### Change in volume per atom and maximum gap near the Fermi level for a set of point defects in crystals that contain germanium

The data cover 12 point defects in crystals that contain germanium. For each one the table gives the change in volume per atom and maximum gap near the Fermi level. We calculated them with r2SCAN+rVV10, using the unnamed plane-wave code.

```
crystal   crystal structure                      defect  change in volume (%)  max. gap near the Fermi level (eV)
GeO2               P4_2/mnm  Pb-doped, cell of 24 atoms                 6.021                                1.79
GeAs2Te4               R-3m                      25% Bi                 3.915                                0.32
CaTiGeO5               C2/c  Pb-doped, cell of 32 atoms                 3.369                                2.46
Si3Ge11                  Cm  In-doped, cell of 28 atoms                 1.591                                0.21
Sc2Ge2O7               C2/m   S-doped, cell of 33 atoms                 1.297                                4.19
Si5GeN8                  Pm   O-doped, cell of 42 atoms                 0.691                                4.10
PdGeS3                 C2/m                    16.7% Pt                 0.205                                1.33
GeSe                   Pnma  Be-doped, cell of 32 atoms                -0.009                                1.17
GeS                    Pnma                    6.25% Si                -0.593                                0.40
GeBi4Te7              P-3m1   S-doped, cell of 36 atoms                -0.963                                0.73
ZnGeO3                  R-3  Si-doped, cell of 40 atoms                -1.092                                3.39
Si2Ge3Sn                 Cm   B-doped, cell of 36 atoms                -2.222                                0.34
```

Knowing the maximum gap near the Fermi level of a crystal here does not help predict its change in volume per atom. Mean maximum gap near the Fermi level: 2.96 eV for the 4 crystals that contain oxygen, 1.07 eV for the others.